Below are the elastic constant C11, Young's modulus and lattice parameter a of 6 crystals of the CsCl type that contain scandium. All values were calculated with PET-MAD-S 1.6 using UPET 0.3.1.

| crystal | C11 (GPa) | Young's modulus (GPa) | a (Å) |
|---|---|---|---|
| ScRu | 235 | 143.5 | 3.19 |
| ScCu | 132 | 104.6 | 3.24 |
| ScAg | 108 | 93.3 | 3.42 |
| ScCd | 88 | 89.6 | 3.53 |
| MgSc | 70 | 79.7 | 3.60 |
| LiSc | 74 | 58.9 | 3.49 |

As a rough rule here, the higher the elastic constant C11, the smaller the lattice parameter a. Compare ScCd with LiSc. The elastic constant C11 is higher for ScCd (88 GPa against 74 GPa), but the lattice parameter a of ScCd is larger (3.53 Å against 3.49 Å). At the top end of the lattice parameter a column is MgSc (3.60 Å), and at the bottom end is ScRu (3.19 Å).